We calculated the formation energy and band gap of 6 crystals of space group Cmm2 with r2SCAN+D3(BJ), using GPAW, and the results are collected in the table. The mean atomic mass comes straight from the formula and is not an outcome of the calculations.

```
crystal,formation energy (eV/atom),band gap (eV),mean atomic mass (u)
MgCd3Se2S2,-0.98,1.8,73
ZnCd3Se2S2,-0.81,1.4,78
B2PN,-0.28,1.0,17
ZnSn2O3,-1.30,0.8,58
B2AsN,0.04,0.5,28
B2SbN,0.61,0.0,39
```

As a rule, though not a strict one, the crystals with a higher formation energy are those with a smaller band gap. ZnCd3Se2S2 does not fit this tendency: its formation energy is higher than that of ZnSn2O3 (−0.81 eV/atom against −1.30 eV/atom), yet its band gap is larger (1.4 eV against 0.8 eV). No crystal in the table exceeds MgCd3Se2S2 in band gap, which reaches 1.8 eV there, and none falls below B2SbN, at 0.0 eV.